## Films that contain zinc: calculated work function, band gap and mean nearest-neighbour distance

Calculated values of work function, band gap and mean nearest-neighbour distance are given below for 12 films that contain zinc. All were obtained with PBE in VASP.

```
crystal         crystal structure                     film  work function (eV)  band gap (eV)  mean nearest-neighbour distance (Å)
LaZn(110)               CsCl type                    5.3 Å                 2.9          0.000                               3.0770
Mg2Zn(10-10)                P-62m                   13.9 Å                 3.5          0.000                               2.8345
ZnIn2(101)                 I4/mcm                    6.6 Å                 4.1          0.000                               2.8727
ZnAu(10-10)             NiAs type                   10.5 Å                 4.2          0.000                               2.6408
LiZn3(0001)              P6_3/mmc                    6.6 Å                 4.2          0.000                               2.7439
Zn2Cu5Au3(110)                  –  10 Å, Zn at the surface                 4.3          0.000                               2.6431
Li2Zn3Cu(111)                   –  11 Å, Cu at the surface                 4.3          0.000                               2.4954
TiZn(110)               CsCl type                    4.4 Å                 4.3          0.000                               2.6356
ZnPd2(010)                   Pnma                    8.4 Å                 4.6          0.000                               2.5815
ZnNi2Cu(110)              Heusler                    4.0 Å                 4.7          0.000                               2.4468
Mg2ZnCuO4(001)                  –   9 Å, Cu at the surface                 4.8          0.000                               2.1172
ZnCuSe2(11-20)                R3m                    4.0 Å                 5.7          0.000                               2.3356
```

Of the crystals listed, LaZn(110) has the largest mean nearest-neighbour distance, at 3.0770 Å, and Mg2ZnCuO4(001) the smallest, at 2.1172 Å. A larger mean nearest-neighbour distance mostly goes with a smaller work function. One departure from this is found for ZnIn2(101) compared with Mg2Zn(10-10). The mean nearest-neighbour distance is larger for ZnIn2(101) (2.8727 Å against 2.8345 Å), but the work function is larger (4.1 eV against 3.5 eV).